We computed the maximum gap near the Fermi level and change in volume per atom of 16 point defects in crystals that contain arsenic with PBEsol in the unnamed plane-wave code. The values are listed below.

| crystal | crystal structure | defect | max. gap near the Fermi level (eV) | change in volume (%) |
|---|---|---|---|---|
| In6SbAs2P3 | P31m | O-doped, cell of 36 atoms | 0.24 | -2.03 |
| Al5Ga3AsP7 | R3m | B-doped, cell of 48 atoms | 1.19 | -2.03 |
| Zn2CuAs2O8 | P-1 | P-doped, cell of 26 atoms | 0.96 | -2.02 |
| Cd2Si2As3P | C2 | Ag-doped, cell of 32 atoms | 0.86 | -0.67 |
| Al2SbAs | R3m | Zn-doped, cell of 32 atoms | 0.76 | -0.55 |
| AlGa2InAs4 | P-4m2 | Cd-doped, cell of 32 atoms | 0.30 | -0.30 |
| AgHgAsS3 | Cc | 5.56% P | 0.90 | -0.18 |
| Al5As2P3 | I-4m2 | Zn-doped, cell of 50 atoms | 1.21 | -0.13 |
| Al3InAs3P | Pm | Ga-doped, cell of 32 atoms | 1.23 | -0.03 |
| ZnCdSi2As4 | I-4 | Au-doped, cell of 64 atoms | 0.56 | 0.30 |
| Mg2AsI | P3m1 | 25% Te, −0.75% biaxial strain in the (0001) plane | 1.17 | 0.33 |
| BaNi2As2O8 | R-3 | Ge-doped, cell of 52 atoms | 0.92 | 0.60 |
| Al4As3P | Amm2 | Te-doped, cell of 64 atoms | 1.26 | 0.86 |
| Ba2ZnAsN | P2_1/m | In-doped, cell of 40 atoms | 0.49 | 1.08 |
| GaAs | wurtzite | Br-doped, cell of 48 atoms | 0.35 | 1.87 |
| AlAs | zinc blende | 12.5% Bi | 0.61 | 4.42 |

Knowing the maximum gap near the Fermi level of a crystal in this set tells one little about its change in volume per atom. At the two ends of the range in maximum gap near the Fermi level are Te-doped Al4As3P, with 1.26 eV, and O-doped In6SbAs2P3, with 0.24 eV.